Calculated values of densities of states at the Fermi level for a set of crystals of four elements

For this table we calculated the densities of states at the Fermi level of 8 crystals of four elements, using PBE as implemented in CP2K. The geometries going into these calculations come from a prior relaxation with PBEsol. The mean atomic mass is not a calculated result. It follows directly from the formula.

| crystal | structure | DOS at the Fermi level (states/eV per atom) | mean atomic mass (u) |
|---|---|---|---|
| La2TiAlSe6 | P4/mmm | 0.468 | 82.6 |
| La2TiAlS6 | P4/mmm | 0.407 | 54.5 |
| Ba2FeHgS4 | P4/mmm | 0.306 | 82.4 |
| VPb2SbO6 | P4/mmm | 0.246 | 68.3 |
| VPb2AsO6 | P4/mmm | 0.224 | 63.6 |
| La2ScTiO6 | R-3 | 0.188 | 46.7 |
| VPb2BiO6 | P4/mmm | 0.089 | 77.0 |
| NbMnGaCo | F-43m | 0.084 | 69.1 |

Among the crystals in the table, La2TiAlSe6 has the highest density of states at the Fermi level at 0.468 states/eV per atom, and NbMnGaCo has the lowest at 0.084 states/eV per atom. We see no clear connection between density of states at the Fermi level and mean atomic mass across these crystals. The 3 crystals that contain lanthanum have a mean density of states at the Fermi level of 0.354 states/eV per atom. The others average 0.190 states/eV per atom.

Whether every crystal here can be made is beyond what these calculations show. Some exist only as computed structures.